**Calculated density and volume per atom for crystals of space group I4/mmm**

Quantum ESPRESSO 7.5 calculations with PBE gave the density and volume per atom of the 8 crystals of space group I4/mmm set out in the table. The mean atomic mass given in the table is simply taken from the formula of each crystal.

| crystal | mean atomic mass (u) | density (g/cm³) | volume per atom (Å³) |
|---|---|---|---|
| Sr4Sb2O | 87.1 | 4.7 | 31.0 |
| GaPb4 | 179.7 | 10.1 | 29.4 |
| Ge5Te4S | 90.6 | 5.8 | 25.9 |
| Cd4CBr4 | 86.8 | 6.4 | 22.5 |
| CsMn2B2 | 52.9 | 4.5 | 19.7 |
| ScAu2 | 146.3 | 13.0 | 18.7 |
| Ba2ZrO4 | 61.4 | 5.9 | 17.3 |
| Sr4ZrHfTi2O12 | 45.4 | 5.7 | 13.3 |

Taken across the table, the crystals with the higher mean atomic mass mostly show the higher density too. Compare Sr4Sb2O and Ba2ZrO4. Although Sr4Sb2O has the higher mean atomic mass (87.1 u, with 61.4 u for Ba2ZrO4), its density is lower, at 4.7 g/cm³ against 5.9 g/cm³. Why is Sr4Sb2O less dense than Ba2ZrO4 when its atoms are heavier? Its volume per atom is 31.0 Å³, against 17.3 Å³, and that more than cancels the extra mass. Mean density: 5.4 g/cm³ for the 3 crystals that contain oxygen, 8.0 g/cm³ for all the others. The density is highest for ScAu2 (13.0 g/cm³) and lowest for CsMn2B2 (4.5 g/cm³).